This table lists the band gap, effective electron mass and effective hole mass of 7 crystals that contain magnesium, calculated with PBE+D4 in VASP 6.6.1. These calculations start from structures that were relaxed with PBE beforehand. Unlike the other columns, the mean atomic mass is simply worked out from each formula. Band gaps from PBE+D4 tend to be smaller than those found by measurement.

| crystal | band gap (eV) | electron mass (mₑ) | hole mass (mₑ) | mean atomic mass (u) |
|---|---|---|---|---|
| CaMgH4 (P2_1/m) | 2.35 | 0.8 | 1.05 | 11.40 |
| MgSiO3 (C2/m) | 4.44 | 0.4 | 2.71 | 20.08 |
| MgO (P6_3mc) | 3.45 | 0.3 | 1.07 | 20.15 |
| MgZn2Cd3S6 (P3m1) | 1.37 | 0.2 | 0.49 | 57.05 |
| MgCdSeS (P3m1) | 1.20 | 0.2 | 0.41 | 61.94 |
| MgZn3CdO5 (Cm) | 0.75 | 0.2 | 0.50 | 41.28 |
| MgZnCd2O4 (Pm) | 0.54 | 0.1 | 0.40 | 47.31 |

Among these, MgSiO3 has the largest effective hole mass (2.71 mₑ) and MgZnCd2O4 has the smallest effective hole mass (0.40 mₑ). The band gap and the effective hole mass mostly move together, so a larger band gap usually means a larger effective hole mass. MgZn2Cd3S6 and MgZn3CdO5 go against the trend. With 1.37 eV against 0.75 eV, MgZn2Cd3S6 has the larger band gap, yet its effective hole mass of 0.49 mₑ is smaller than the 0.50 mₑ of MgZn3CdO5.